The table lists the work function and surface energy of 11 films that contain gold, calculated with PBEsol in SIESTA.

```
crystal         crystal structure    film  work function (eV)  surface energy (J/m²)
Mn2CoAu(110)               P4/mmm   4.2 Å                 4.6                  2.110
AuPt(10-10)                  R-3m   4.1 Å                 5.7                  1.875
CuAu3(111)             Cu3Au type  11.5 Å                 5.1                  1.412
AlAu4(10-11)                 R-3m   7.7 Å                 4.8                  1.274
CuAuSn2(11-20)              P-6m2  10.6 Å                 4.3                  1.002
CuAuSn(001)                I4/mmm   6.5 Å                 4.5                  0.890
RbIn2Au4(101)              I4/mcm  15.1 Å                 3.2                  0.871
AgAu2Sn(010)                 Cmcm  10.2 Å                 4.6                  0.765
In2Au(111)           antifluorite   7.5 Å                 3.8                  0.746
AuSn2Pb2(100)                Aea2   6.9 Å                 3.7                  0.654
CuAuSn8(010)                 C222  11.6 Å                 4.0                  0.530
```

- In most pairs of crystals, the one with the higher surface energy also has the larger work function.
- Compare RbIn2Au4(101) with CuAuSn8(010): RbIn2Au4(101) has the higher surface energy (0.871 J/m² versus 0.530 J/m²) but the smaller work function (3.2 eV versus 4.0 eV).
- The tendency fails again for CuAuSn2(11-20) against AgAu2Sn(010). With 1.002 J/m², CuAuSn2(11-20) has a higher surface energy than AgAu2Sn(010) with 0.765 J/m², while its work function, 4.3 eV, is smaller than the 4.6 eV of AgAu2Sn(010).
- Of all entries, Mn2CoAu(110) reaches the highest surface energy (2.110 J/m²), while CuAuSn8(010) stays at the lowest (0.530 J/m²).